Calculated values of the density, birefringence and refractive index are presented for 6 crystals that contain bromine. The calculations were carried out with the unnamed code at the r2SCAN+D4 level.

\begin{tabular}{lrrrr}
\hline
crystal & structure & density (g/cm³) & birefringence, extraordinary less ordinary index & long-wavelength refractive index \\
\hline
AcBr3 & P6\_3/m & 5.8 & 0.0687 & 1.939 \\
Rb2IBrO6 & R3m & 4.3 & -0.1334 & 1.740 \\
Cs4Br3Cl & Im-3m & 4.3 & 0.0000 & 1.687 \\
RbBrO3 & R3m & 4.0 & -0.1347 & 1.668 \\
Rb4Br3Cl & Im-3m & 3.8 & 0.0000 & 1.644 \\
K4Br3Cl & Im-3m & 3.0 & 0.0000 & 1.639 \\
\hline
\end{tabular}

Values of the refractive index range from 1.639 for K4Br3Cl to 1.939 for AcBr3. In broad terms, the refractive index tends to be higher where the density is higher. The 3 crystals that contain chlorine have a mean refractive index of 1.657, compared with 1.782 for the remainder.